## Mean nearest-neighbour distance and density of states near the Fermi level of crystals of space group F-43m

The mean nearest-neighbour distance and density of states near the Fermi level given here for 8 crystals of space group F-43m were obtained by calculation, using PBE as implemented in VASP 6.6.1. The column with the mean atomic mass is derived from the formula of each crystal rather than calculated.

```
crystal,mean nearest-neighbour distance (Å),DOS within 0.2 eV of the Fermi level (states/eV per atom),mean atomic mass (u)
BaSrDySbO6,2.23,0.7,60.52
ZnBe4Cu,2.27,0.2,27.50
Be4AlCu,2.29,0.1,21.10
AlCoNiCu,2.48,1.3,52.04
Cu2Te,2.63,0.3,84.90
Co2AgSn,2.70,1.4,86.11
YZnAlPd,2.88,0.4,71.92
ZrHfAlPd,2.89,1.6,100.78
```

The mean nearest-neighbour distance ranges from 2.23 Å for BaSrDySbO6 to 2.89 Å for ZrHfAlPd. As a general tendency, the mean nearest-neighbour distance is larger where the mean atomic mass is higher. Not every pair follows the trend. BaSrDySbO6, whose mean atomic mass is higher than that of Be4AlCu (60.52 u versus 21.10 u), has a mean nearest-neighbour distance of 2.23 Å, which is smaller than the 2.29 Å found for Be4AlCu.